Formation energy and mean nearest-neighbour distance of crystals that contain titanium, computed values

For 12 crystals that contain titanium, the formation energy and mean nearest-neighbour distance given here were obtained from PBE calculations carried out with VASP. The mean atomic mass listed in the table is not a result of the calculations but follows directly from the chemical formula. Some of the crystals considered here exist only on paper, and calculations of this kind cannot tell whether all of them can be made.

```json
[
  {"crystal": "HfTi2VO8", "structure": "P2", "formation energy (eV/atom)": -2.976, "mean atomic mass (u)": 37.76, "mean nearest-neighbour distance (Å)": 1.9131},
  {"crystal": "Ti2WMoSe2S2", "structure": "P3m1", "formation energy (eV/atom)": -0.586, "mean atomic mass (u)": 74.70, "mean nearest-neighbour distance (Å)": 2.4871},
  {"crystal": "ZrHf2Ti3C2N4", "structure": "Amm2", "formation energy (eV/atom)": -1.467, "mean atomic mass (u)": 55.99, "mean nearest-neighbour distance (Å)": 2.1644},
  {"crystal": "TiTa4WC6", "structure": "C2/m", "formation energy (eV/atom)": -0.587, "mean atomic mass (u)": 85.63, "mean nearest-neighbour distance (Å)": 2.2063},
  {"crystal": "Ti2Cu3RuW2", "structure": "I4mm", "formation energy (eV/atom)": 0.028, "mean atomic mass (u)": 94.39, "mean nearest-neighbour distance (Å)": 2.5911},
  {"crystal": "TiFeO3", "structure": "R3m", "formation energy (eV/atom)": -1.777, "mean atomic mass (u)": 30.34, "mean nearest-neighbour distance (Å)": 1.8406},
  {"crystal": "Ti3C2", "structure": "R3m", "formation energy (eV/atom)": -0.755, "mean atomic mass (u)": 33.52, "mean nearest-neighbour distance (Å)": 2.0970},
  {"crystal": "HfTiO4", "structure": "R-3m", "formation energy (eV/atom)": -3.104, "mean atomic mass (u)": 48.39, "mean nearest-neighbour distance (Å)": 2.1121},
  {"crystal": "Ti2NbN2", "structure": "R3m", "formation energy (eV/atom)": -1.347, "mean atomic mass (u)": 43.33, "mean nearest-neighbour distance (Å)": 2.1268},
  {"crystal": "BaSr2HfTi2O9", "structure": "P-3m1", "formation energy (eV/atom)": -3.219, "mean atomic mass (u)": 48.72, "mean nearest-neighbour distance (Å)": 2.1551},
  {"crystal": "HfTiSiGe", "structure": "Pm", "formation energy (eV/atom)": -0.697, "mean atomic mass (u)": 81.77, "mean nearest-neighbour distance (Å)": 2.5849},
  {"crystal": "Zr5TiN6", "structure": "C2/m", "formation energy (eV/atom)": -1.732, "mean atomic mass (u)": 49.00, "mean nearest-neighbour distance (Å)": 2.2481}
]
```

The mean nearest-neighbour distance and the formation energy tend to rise together: where the mean nearest-neighbour distance is larger, the formation energy is mostly higher too. BaSr2HfTi2O9 and TiFeO3 go against this: BaSr2HfTi2O9 has the larger mean nearest-neighbour distance of the two (2.1551 Å against 1.8406 Å), yet its formation energy is lower (-3.219 eV/atom against -1.777 eV/atom). A further exception concerns Zr5TiN6 and Ti3C2: Zr5TiN6 has the larger mean nearest-neighbour distance of the two, 2.2481 Å against 2.0970 Å, yet its formation energy is lower than that of Ti3C2, with -1.732 eV/atom compared with -0.755 eV/atom.